For 9 crystals that contain chlorine I calculated the mean nearest-neighbour distance and density with MACE-MPA-0, running the calculations in MACE 0.3.16. The results are in the table that follows.

| crystal | structure | mean nearest-neighbour distance (Å) | density (g/cm³) |
|---|---|---|---|
| K4NaCl5 | R-3m | 3.1126 | 1.93 |
| K3Cd2Cl7 | I4/mmm | 2.7883 | 2.68 |
| Rb2MoCl6 | Fm-3m | 2.6887 | 2.86 |
| Rb2HfCl6 | Fm-3m | 2.7347 | 3.26 |
| Cs3ICl2 | P-6m2 | 3.6014 | 3.42 |
| Cs2AgSbCl6 | Fm-3m | 2.9258 | 3.63 |
| Cs4Bi2AsCl3 | Cm | 3.1631 | 3.83 |
| Y4SbClO4 | P2/m | 2.4175 | 5.13 |
| Sn2SbCl | R-3m | 3.0990 | 5.35 |

I find the highest density for Sn2SbCl, 5.35 g/cm³, and the lowest for K4NaCl5, 1.93 g/cm³. Knowing the density of a crystal in this table tells me little about its mean nearest-neighbour distance. Of the crystals in the table, 3 contain antimony. Their mean density is 4.70 g/cm³, while the others average 3.00 g/cm³.